Results for point defects in crystals that contain caesium: outward shift of the neighbours, defect formation energy, maximum gap near the Fermi level and maximum shift of a host atom

We calculated the outward shift of the neighbours, defect formation energy, maximum gap near the Fermi level and maximum shift of a host atom of 9 point defects in crystals that contain caesium with PBEsol, using the unnamed code, and collect the results here.

\begin{tabular}{lrrrrrr}
\hline
crystal & crystal structure & defect & mean outward shift of neighbours (Å) & defect formation energy (eV) & max. gap near the Fermi level (eV) & max. shift of a host atom (Å) \\
\hline
CsAg2I3 & Cmcm & I-on-Ag antisite, cell of 24 atoms & 0.1 & 0.281 & 1.38 & 0.515 \\
CsKTl2O2 & P-1 & K vacancy, cell of 35 atoms & 0.2 & 2.285 & 1.32 & 0.275 \\
Cs4ZrHfI12 & R-3m & I vacancy (next to 1 Hf), cell of 35 atoms & 0.4 & 2.521 & 1.69 & 0.440 \\
CsGeBr3 & R3m & Br vacancy, cell of 34 atoms & 0.0 & 2.696 & 0.48 & 0.245 \\
CsLaS2 & R-3m & Cs vacancy, +2\% biaxial strain in the (0001) plane, cell of 27 atoms & 0.1 & 3.512 & 2.57 & 0.105 \\
Cs5RbCl6 & P-3m1 & Cs vacancy (site 1 of 3), cell of 35 atoms & 0.2 & 5.299 & 4.94 & 0.196 \\
CsCN & Amm2 & N vacancy, cell of 35 atoms & -0.8 & 5.441 & 2.25 & 0.787 \\
Cs3RbF4 & Pm-3m & F vacancy (next to 4 Cs and 2 Rb), cell of 31 atoms & 0.1 & 5.919 & 4.37 & 0.162 \\
Cs3AlF6 & Fm-3m & Al vacancy, cell of 39 atoms & 0.4 & 16.427 & 5.57 & 0.425 \\
\hline
\end{tabular}

As a rule, the maximum gap near the Fermi level is larger where the defect formation energy is higher, with some exceptions. Compare the Br vacancy in CsGeBr3 and the I-on-Ag antisite in CsAg2I3. The defect formation energy is higher for the Br vacancy in CsGeBr3 (2.696 eV against 0.281 eV), but the maximum gap near the Fermi level of the Br vacancy in CsGeBr3 is smaller (0.48 eV against 1.38 eV), contrary to the trend. Of all the crystals listed, the Al vacancy in Cs3AlF6 has the highest defect formation energy (16.427 eV) and the I-on-Ag antisite in CsAg2I3 the lowest (0.281 eV). The defect energies are for neutral defects, with atoms exchanged with the pure elements.